# A computational survey of work function and density of states near the Fermi level in films with (010) faces

Using GPAW 26.7.0 at the r2SCAN level, we have calculated the work function and density of states near the Fermi level of 8 films with (010) faces. The results are collected in the table below. The geometries used here were obtained from earlier relaxations with PBE.

| crystal | crystal structure | film | work function (eV) | DOS within 0.2 eV of the Fermi level (states/eV per atom) |
|---|---|---|---|---|
| TiVSi4(010) | P2/c | 16.9 Å | 3.823 | 0.597 |
| TiTaSi2(010) | – | 8 Å, Ta at the surface | 3.908 | 0.610 |
| TiGa6W(010) | C2/m | 3.8 Å | 4.124 | 0.593 |
| WMoC(010) | Pna2_1 | 12.2 Å | 4.202 | 0.549 |
| WMoSi4(010) | P2_1/m | 6.8 Å | 4.250 | 0.589 |
| Ga2Hg(010) | – | 12 Å, Hg at the surface | 4.484 | 0.530 |
| NbW(010) | Cmmm | 4.6 Å | 4.606 | 1.186 |
| TiIrSi2(010) | Pmc2_1 | 4.7 Å | 4.889 | 0.621 |

The work function and the density of states near the Fermi level do not appear to be related in any systematic way here. The largest work function in the table belongs to TiIrSi2(010) (4.889 eV), and the smallest to TiVSi4(010) (3.823 eV).